Computed electron affinity, band gap and ionisation energy for a set of films with (001) faces

In this example we consider 9 films with (001) faces. For each of them the electron affinity, band gap and ionisation energy were calculated at the optB88-vdW level using SIESTA 5.4.2, and the results are collected in the following table. Before these calculations were made, the structures were relaxed with PBEsol.

| crystal | crystal structure | film | electron affinity (eV) | band gap (eV) | ionisation energy (eV) |
|---|---|---|---|---|---|
| Ba2PbO4(001) | I4/mmm | 13.3 Å | 2.153 | 1.54 | 3.696 |
| Y2O3(001) | P-42_1c | 11.7 Å | 1.442 | 2.65 | 4.089 |
| Ta3N5(001) | Cmcm | 10.2 Å | 3.677 | 1.13 | 4.807 |
| Ge(001) | diamond | 8.5 Å, H-capped | 3.767 | 1.20 | 4.969 |
| TiMoN2O2(001) | C2/m | 6.3 Å | 5.081 | 1.34 | 6.420 |
| TiO2(001) | Pnma | 9.0 Å | 3.967 | 2.64 | 6.606 |
| LaNbO4(001) | I4_1/a | 8.6 Å | 2.992 | 3.84 | 6.832 |
| Hf3TiO8(001) | Immm | 10.1 Å | 5.442 | 1.52 | 6.963 |
| ZrGeO4(001) | I4_1/a | 7.9 Å | 3.813 | 3.81 | 7.624 |

The ionisation energy ranges from 3.696 eV for Ba2PbO4(001) to 7.624 eV for ZrGeO4(001). Broadly speaking, the electron affinity increases with the ionisation energy in this set, so that a higher ionisation energy generally means a larger electron affinity. The trend does not hold for LaNbO4(001) and Ge(001). Although the ionisation energy of LaNbO4(001) is higher (6.832 eV compared with 4.969 eV), its electron affinity of 2.992 eV is smaller than the 3.767 eV of Ge(001).